### Mean nearest-neighbour distance and surface energy across films with (010) faces

Each of the 12 films with (010) faces below appears with its mean nearest-neighbour distance and surface energy. The values come from calculations with PET-OMAD-S in UPET 0.3.1.

| crystal | crystal structure | film | mean nearest-neighbour distance (Å) | surface energy (J/m²) |
|---|---|---|---|---|
| LiAsSe2(010) | Cc | 8.1 Å | 2.44 | 0.246 |
| TiO2(010) | Pnma | 3.8 Å | 1.81 | 0.379 |
| AuPdSn8(010) | C222 | 17.4 Å | 2.77 | 0.397 |
| GaInSbAs(010) | Pmm2 | 15.4 Å | 2.60 | 0.480 |
| PdSeS(010) | P2_1/c | 8.6 Å | 2.26 | 0.616 |
| Ca2AgGe(010) | Amm2 | 5.8 Å | 2.84 | 0.698 |
| CuAg2Sn(010) | P2_1/m | 9.1 Å | 2.70 | 0.853 |
| Pt2SiGe(010) | P2_1/m | 3.7 Å | 2.41 | 1.159 |
| TiWO4(010) | Cmmm | 3.4 Å | 1.92 | 1.222 |
| HfTa2Nb2C5(010) | Imm2 | 6.7 Å | 2.17 | 1.680 |
| Ti2Si3Ge(010) | P2/c | 8.3 Å | 2.53 | 1.727 |
| TaNbP2(010) | Pc | 14.1 Å | 2.48 | 2.425 |

LiAsSe2(010) has the lowest surface energy of the set and TaNbP2(010) the highest, with 0.246 J/m² and 2.425 J/m². Across the table, the surface energy and the mean nearest-neighbour distance appear unrelated.